## Calculated ionisation energy and electron affinity for films that contain antimony

This table holds ionisation energy and electron affinity for 6 films that contain antimony. The values come from LAK calculations run in VASP 6.6.1. Before these calculations, the structures were relaxed with LDA.

| crystal | crystal structure | film | ionisation energy (eV) | electron affinity (eV) |
|---|---|---|---|---|
| IrSbS(100) | Pmn2_1 | 9.6 Å | 5.0 | 4.934 |
| Al2InSb2As(100) | I-4m2 | 8.6 Å | 4.9 | 3.911 |
| Al4SbAs3(10-10) | – | 14 Å, Sb at the surface | 4.5 | 3.483 |
| Bi3SbTe5Se(010) | Cm | 4.3 Å | 4.7 | 3.378 |
| Li3Sb(11-20) | P6_3/mmc | 11.4 Å | 4.3 | 3.178 |
| K3Sb(110) | Fm-3m | 17.4 Å | 2.8 | 2.064 |

There is a tendency for the ionisation energy to be higher in crystals whose electron affinity is larger. Compare Al4SbAs3(10-10) with Bi3SbTe5Se(010). With 3.483 eV, Al4SbAs3(10-10) has a larger electron affinity than Bi3SbTe5Se(010) (3.378 eV), and still its ionisation energy of 4.5 eV is lower than that of Bi3SbTe5Se(010), which is 4.7 eV. No crystal here exceeds the ionisation energy of IrSbS(100), which is 5.0 eV, and none falls below that of K3Sb(110), which is 2.8 eV.